# Table of volume per atom, effective electron mass and bulk modulus for crystals that contain oxygen

This section collects volume per atom, effective electron mass and bulk modulus for 10 crystals that contain oxygen. All values are my own PBE results from the unnamed code.

```
crystal    structure  volume per atom (Å³)  electron mass (mₑ)  bulk modulus (GPa)
SnO2          P3_121                 18.46               0.372                  16
Ta2O5           Pbam                 17.98               0.739                  20
SiO2          C222_1                 15.70               0.554                  20
In2AsO5          P-1                 13.93               0.539                  74
LaHO            Fddd                 17.56               0.583                  83
TiSnPb2O6       P4mm                 13.85               0.539                  85
Na2TaAsO6        R-3                 10.93               0.443                 160
LuNbGe2O8      I-4m2                 12.04               2.020                 181
Ga2MoO6     P4_2/mnm                 10.71               0.618                 187
Hf2SiGeO8       Cmmm                 10.86               0.389                 220
```

The bulk modulus is highest for Hf2SiGeO8 and lowest for SnO2. As a rule, a higher bulk modulus goes with a smaller volume per atom here, with some exceptions. LaHO goes against this. Its bulk modulus is higher than that of SiO2 (83 GPa against 20 GPa), yet its volume per atom is larger (17.56 Å³ against 15.70 Å³). With PBE, calculated volumes usually come out slightly above the measured values, so the densities are slightly low.